Calculated band gaps of crystals of three elements

The table below gives the calculated band gaps of 6 crystals of three elements, obtained with rMS-RPBEl in VASP. The crystal structures had been relaxed beforehand with HSE06+D3. Unlike the other columns, the mean atomic mass comes straight from the formula rather than from the calculations.

```
crystal  structure  mean atomic mass (u)  band gap (eV)
MoH3F3         R3m                 22.28          2.790
CaCl2O4       Ccce                 25.00          3.394
PbH3F         Pnma                 45.84          4.854
GeH3F       P2_1/c                 18.93          6.230
SiH3F       P2_1/c                 10.02          6.842
H3CF        P2_1/c                  6.81          7.928
```

At the top end, H3CF reaches a band gap of 7.928 eV, and at the bottom end MoH3F3 has 2.790 eV. Crystals with a higher mean atomic mass tend to have a smaller band gap. Compare PbH3F and MoH3F3: 45.84 u against 22.28 u for the mean atomic mass, but 4.854 eV against 2.790 eV for the band gap, so the band gap of PbH3F is larger despite its higher mean atomic mass.